Below are 8 films that contain oxygen. For each one, the table gives minimum direct gap and ionisation energy. The values come from rVV10 calculations in VASP. The crystal structures were relaxed beforehand with PBEsol.

| crystal | crystal structure | film | minimum direct gap (eV) | ionisation energy (eV) |
|---|---|---|---|---|
| HfO2(100) | Pca2_1 | 7.8 Å | 3.96 | 7.359 |
| LiTaO3(11-20) | R3c | 5.1 Å | 3.82 | 6.457 |
| SiO2(101) | rutile | 9.0 Å | 3.72 | 7.179 |
| Ta3P3Se2O13(100) | – | 10 Å, Se at the surface | 0.80 | 5.576 |
| Li2O(311) | – | 14 Å, Li at the surface | 2.73 | 4.394 |
| Ga2O3(0001) | R-3c | 4.5 Å | 2.29 | 6.307 |
| Mg2CdO3(010) | Immm | 6.7 Å | 1.79 | 5.209 |
| YNbO4(001) | P2/c | 10.5 Å | 3.69 | 7.336 |

HfO2(100) has the highest ionisation energy, at 7.359 eV. Li2O(311) has the lowest, at 4.394 eV. Crystals with a higher ionisation energy mostly have a larger minimum direct gap as well. The tendency does not hold for Ta3P3Se2O13(100) and Li2O(311). The ionisation energy is 5.576 eV for Ta3P3Se2O13(100) and 4.394 eV for Li2O(311). The minimum direct gap is 0.80 eV for Ta3P3Se2O13(100) and 2.73 eV for Li2O(311), so smaller for Ta3P3Se2O13(100).